**Calculated formation energy, band gap, net spin moment per atom and volume per atom of crystals that contain oxygen**

The table below lists the calculated formation energy, band gap, net spin moment per atom and volume per atom of 12 crystals that contain oxygen, obtained with PBE in the unnamed plane-wave code.

| crystal | structure | formation energy (eV/atom) | band gap (eV) | net moment per atom (μB) | volume per atom (Å³) |
|---|---|---|---|---|---|
| Zn2Cu3O5 | R-3m | −0.6945 | 0.0 | 0.0 | 9.85 |
| MgZn4CoO6 | P3m1 | −1.4812 | 0.0 | 0.3 | 12.24 |
| Ba2NbRuO6 | Fm-3m | −2.4127 | 0.0 | 0.1 | 13.51 |
| NaLaNi2O4 | Amm2 | −1.6636 | 0.0 | 0.1 | 13.45 |
| Sr2ZrRuO6 | I4/m | −2.5399 | 0.0 | 0.2 | 13.25 |
| SrRu2PbO6 | Pmn2_1 | −1.3601 | 0.0 | 0.4 | 12.53 |
| Zn5CuO6 | Cm | −1.2226 | 0.0 | 0.1 | 12.26 |
| ZnFeC2O6 | R-3 | −1.3042 | 0.0 | 0.4 | 9.87 |
| La2AlFeO6 | R-3 | −2.7974 | 0.7 | 0.5 | 11.83 |
| GdYV2O8 | I-4m2 | −3.0325 | 2.9 | 0.6 | 13.83 |
| TaIr2RuO8 | Cmm2 | −1.3514 | 0.0 | 0.1 | 11.20 |
| Ce2TaPO8 | Cm | −2.7572 | 0.0 | 0.2 | 12.46 |

There is a general trend for the formation energy to be lower where the band gap is larger. Of the crystals in the table, 4 contain zinc. Their mean formation energy is −1.1756 eV/atom, against −2.2393 eV/atom for the others. Not all of these crystals need be possible to make, and calculations of this kind cannot settle the question. Some exist only on paper.